### Mean nearest-neighbour distance, Fermi velocity, density of states near the Fermi level and formation energy of crystals of space group P-6m2

r2SCAN calculations in the unnamed plane-wave code give the mean nearest-neighbour distance, Fermi velocity, density of states near the Fermi level and formation energy of the 17 crystals of space group P-6m2 listed here.

| crystal | mean nearest-neighbour distance (Å) | mean Fermi velocity (×10⁵ m/s) | DOS within 0.2 eV of the Fermi level (states/eV per atom) | formation energy (eV/atom) |
|---|---|---|---|---|
| BaAlSi | 2.858 | 4.734 | 0.476 | -0.470 |
| Au2PdPt | 2.808 | 6.810 | 0.506 | -0.004 |
| InBiS2 | 2.741 | 4.135 | 0.185 | -0.169 |
| Pd3Pt | 2.739 | 2.635 | 2.041 | 0.025 |
| AuPd2Sn | 2.701 | 7.122 | 0.302 | -0.205 |
| TiTaRu2 | 2.627 | 3.695 | 0.909 | -0.140 |
| NbRuGe | 2.598 | 6.005 | 0.468 | -0.416 |
| TaRuGe | 2.594 | 6.200 | 0.466 | -0.362 |
| TaInS2 | 2.562 | 5.119 | 0.341 | -1.027 |
| Cu2AgSb | 2.552 | 8.568 | 0.444 | 0.191 |
| TaWSi2 | 2.548 | 4.877 | 0.484 | -0.139 |
| VRuGe | 2.529 | 4.253 | 0.687 | -0.237 |
| Ti2SeS | 2.512 | 2.374 | 0.595 | -1.410 |
| NiCu3 | 2.498 | 5.750 | 0.486 | 0.031 |
| Be3Sn | 2.406 | 7.961 | 0.429 | 0.827 |
| Be3In | 2.392 | 8.758 | 0.298 | 0.696 |
| MnFe3 | 2.390 | 3.266 | 1.151 | 0.594 |

The highest Fermi velocity in the table belongs to Be3In, 8.758 ×10⁵ m/s, the lowest to Ti2SeS, 2.374 ×10⁵ m/s. A higher Fermi velocity tends to go with a lower density of states near the Fermi level. Exceptions exist. For Au2PdPt, the Fermi velocity is 6.810 ×10⁵ m/s and the density of states near the Fermi level 0.506 states/eV per atom, for InBiS2 they are 4.135 ×10⁵ m/s and 0.185 states/eV per atom, so the Fermi velocity of Au2PdPt is higher while its density of states near the Fermi level is higher. The mean Fermi velocity is 3.876 ×10⁵ m/s among the 3 crystals that contain sulfur and 5.760 ×10⁵ m/s among the rest. The series VRuGe 4.253 ×10⁵ m/s, NbRuGe 6.005 ×10⁵ m/s, TaRuGe 6.200 ×10⁵ m/s replaces one element by the next in its group, and each step raises the Fermi velocity.